# Films with (010) faces and their calculated density of states near the Fermi level and surface energy

We calculated the density of states near the Fermi level and surface energy of 10 films with (010) faces with r2SCAN as implemented in the unnamed code, and the table that follows reports the values obtained.

<table>
<tr><th>crystal</th><th>crystal structure</th><th>film</th><th>DOS within 0.2 eV of the Fermi level (states/eV per atom)</th><th>surface energy (J/m²)</th></tr>
<tr><td>Ni3Sn3Bi(010)</td><td>Cm</td><td>10.2 Å</td><td>0.6</td><td>0.98</td></tr>
<tr><td>NiCu2(010)</td><td>Immm</td><td>3.5 Å</td><td>1.0</td><td>2.03</td></tr>
<tr><td>NbWMo2(010)</td><td>Cmm2</td><td>4.5 Å</td><td>0.9</td><td>2.89</td></tr>
<tr><td>Pd5PtSi3(010)</td><td>Amm2</td><td>22.2 Å</td><td>0.2</td><td>1.55</td></tr>
<tr><td>Ni2Pd3PtSi3(010)</td><td>Amm2</td><td>10.6 Å</td><td>0.3</td><td>1.98</td></tr>
<tr><td>WMo(010)</td><td>Cmmm</td><td>6.7 Å</td><td>0.9</td><td>3.36</td></tr>
<tr><td>InSn(010)</td><td>C2/m</td><td>8.4 Å</td><td>0.5</td><td>0.38</td></tr>
<tr><td>TiAl(010)</td><td>C2/m</td><td>4.4 Å</td><td>0.8</td><td>1.98</td></tr>
<tr><td>Nb2VSn(010)</td><td>Ama2</td><td>11.0 Å</td><td>1.0</td><td>2.13</td></tr>
<tr><td>Ti5Nb(010)</td><td>Cm</td><td>8.5 Å</td><td>1.1</td><td>2.05</td></tr>
</table>

Of all the crystals listed, WMo(010) shows the highest surface energy (3.36 J/m²) and InSn(010) the lowest (0.38 J/m²). As a rule, though not without exceptions, the crystals with a higher density of states near the Fermi level are also those with a higher surface energy.

One pair that departs from this trend is Ti5Nb(010) and WMo(010). Although the density of states near the Fermi level of Ti5Nb(010) is higher (1.1 states/eV per atom compared with 0.9 states/eV per atom), its surface energy of 2.05 J/m² is lower than the 3.36 J/m² found for WMo(010). A second departure from this tendency appears for Ni3Sn3Bi(010) and Ni2Pd3PtSi3(010): although Ni3Sn3Bi(010) has the higher density of states near the Fermi level (0.6 states/eV per atom against 0.3 states/eV per atom), its surface energy of 0.98 J/m² is lower than the 1.98 J/m² found for Ni2Pd3PtSi3(010). The 3 crystals that contain tin have a mean surface energy of 1.16 J/m², while the remaining crystals average 2.26 J/m².